The table below lists the minimum direct gap and ionisation energy of 7 single layers, all calculated with PBEsol in SIESTA. The geometry of each crystal comes from an earlier relaxation with rev-vdW-DF2.

| crystal | minimum direct gap (eV) | ionisation energy (eV) |
|---|---|---|
| SnSe | 1.0 | 4.46 |
| GeSnSe2 | 1.2 | 4.87 |
| MoTe2 | 1.1 | 4.88 |
| MoSe2 | 1.5 | 5.45 |
| GeSnS3 | 1.8 | 5.53 |
| BN | 4.6 | 6.00 |
| MoO3 | 2.4 | 8.12 |

Of all the crystals listed, BN has the largest minimum direct gap (4.6 eV) and SnSe the smallest (1.0 eV). On the whole, crystals with a higher ionisation energy also have a larger minimum direct gap, though the pattern is not without exceptions.

MoTe2 does not fit this tendency: its ionisation energy is higher than that of GeSnSe2 (4.88 eV against 4.87 eV), yet its minimum direct gap is smaller (1.1 eV against 1.2 eV). Averaged over the 3 crystals that contain selenium, the minimum direct gap comes to 1.2 eV. For the remaining crystals the mean is 2.5 eV.